### Crystals that contain germanium compared by effective electron mass and minimum direct gap

We report here the effective electron mass and minimum direct gap of 15 crystals that contain germanium. Each value comes from a PBEsol calculation run in Quantum ESPRESSO 7.5.

\begin{tabular}{lrr}
\hline
crystal & electron mass (mₑ) & minimum direct gap (eV) \\
\hline
GeSnO4 (I4\_1/a) & 0.16 & 1.3 \\
Ga8GeSnO16 (P-1) & 0.26 & 2.2 \\
SiGe (R-3m) & 0.26 & 0.5 \\
HfGeO4 (Pmmn) & 0.27 & 1.1 \\
KCdGeO3F (P-6m2) & 0.29 & 0.9 \\
Na2ZnGeO4 (C222\_1) & 0.36 & 2.7 \\
Si3Ge3N8 (Pm) & 0.38 & 3.3 \\
Ge3N4 (Fd-3m) & 0.39 & 2.1 \\
Al2GeO5 (Pnma) & 0.40 & 3.8 \\
Si7GeC8 (R3m) & 0.45 & 2.8 \\
SiGeO4 (F-43m) & 0.49 & 4.3 \\
KSrGeO3F (P-6m2) & 0.51 & 2.8 \\
CsRbGe2I6 (Pm) & 0.52 & 2.3 \\
HfGeO4 (P2/c) & 0.54 & 3.5 \\
Ca2TiGeN4 (I-4) & 1.02 & 3.0 \\
\hline
\end{tabular}

The effective electron mass ranges from 0.16 mₑ for GeSnO4 to 1.02 mₑ for Ca2TiGeN4. When the crystals are compared pairwise, the one with the larger effective electron mass mostly has the larger minimum direct gap too. An exception is found in CsRbGe2I6 and Si3Ge3N8. The effective electron mass is 0.52 mₑ for CsRbGe2I6 and 0.38 mₑ for Si3Ge3N8, so CsRbGe2I6 has the larger effective electron mass, while its minimum direct gap, 2.3 eV, is smaller than that of Si3Ge3N8, 3.3 eV. Averaged over the 3 crystals that contain nitrogen, the effective electron mass is 0.60 mₑ. For the remaining crystals the average is 0.38 mₑ.